For this exercise I calculated the volume per atom and density of 16 crystals that contain lanthanum with PET-OMat-S, running UPET, and collected the results in the table below. Only the mean atomic mass is not a calculated result here. The formula determines it.

\begin{tabular}{lrrrr}
\hline
crystal & structure & volume per atom (Å³) & mean atomic mass (u) & density (g/cm³) \\
\hline
RbLaSi4 & Pmmm & 27.44 & 56.12 & 3.40 \\
La2In8Co & P4/mmm & 25.30 & 114.12 & 7.49 \\
Li2LaPb & Heusler & 22.67 & 90.00 & 6.59 \\
La2PtSi6 & Amm2 & 20.63 & 71.27 & 5.74 \\
RbLaO2 & R-3m & 20.16 & 64.09 & 5.28 \\
La2SO2 & P-3m1 & 19.89 & 68.38 & 5.71 \\
LaZn2Re & P4/mmm & 19.12 & 113.97 & 9.90 \\
LaSn2BiO6 & R-3 & 17.62 & 68.13 & 6.42 \\
La2Zn17 & R-3m & 16.95 & 73.12 & 7.17 \\
Ba2LaSbO6 & R-3 & 16.60 & 63.13 & 6.31 \\
Ba2LaTaO6 & C2/m & 16.57 & 69.05 & 6.92 \\
LaYO3 & Pnma & 15.46 & 55.16 & 5.93 \\
LaIn2N3 & P-3m1 & 14.78 & 68.43 & 7.69 \\
LaF3 & Pnma & 14.62 & 48.98 & 5.56 \\
La3Ta2N3O4 & I-4m2 & 14.35 & 73.72 & 8.53 \\
La2AlBiO6 & I4/m & 13.94 & 60.98 & 7.26 \\
\hline
\end{tabular}

Crystals with a higher density mostly have a higher mean atomic mass as well. Not every pair fits. The mean atomic mass of La2AlBiO6 is lower than that of La2PtSi6 (60.98 u against 71.27 u), although the density of La2AlBiO6 is higher (7.26 g/cm³ against 5.74 g/cm³). La2PtSi6 is less dense than La2AlBiO6 even though its atoms are heavier. The reason is that they take up more room: 20.63 Å³ per atom against 13.94 Å³. Since density is the mean atomic mass divided by the volume per atom, this explains it fully. No crystal in the table has a density above that of LaZn2Re (9.90 g/cm³) or below that of RbLaSi4 (3.40 g/cm³).